# Point defects in crystals that contain aluminium: change in volume per atom and maximum atomic spin moment

The table below gives the change in volume per atom and maximum atomic spin moment of 9 point defects in crystals that contain aluminium, which I calculated with r2SCAN+D3(BJ) in VASP 6.6.1.

| crystal | crystal structure | defect | change in volume (%) | max. spin moment of an atom (μB) |
|---|---|---|---|---|
| Al8Se7S | Pm | I-doped, cell of 32 atoms | 1.308 | 0.06 |
| Al2TeSe | P3m1 | I-doped, cell of 32 atoms | −0.193 | 0.06 |
| Al4Se3S | P3m1 | Cd-doped, cell of 32 atoms | 0.421 | 0.08 |
| AlClO | Pmmn | F-doped, cell of 24 atoms | 3.164 | 0.12 |
| ScAlSe3 | P3m1 | Sn-doped, cell of 35 atoms | 2.190 | 0.17 |
| AlSe | P-6m2 | P-doped, cell of 32 atoms | −1.153 | 0.18 |
| AlGaIn2O6 | R3 | Pb-doped, cell of 40 atoms | 6.013 | 0.23 |
| Al2SeS | P3m1 | As-doped, cell of 48 atoms | 0.459 | 0.25 |
| Rb2KAlF6 | Fm-3m | Hg-doped, cell of 40 atoms | 0.839 | 0.50 |

The change in volume per atom and the maximum atomic spin moment do not follow each other in any clear way here.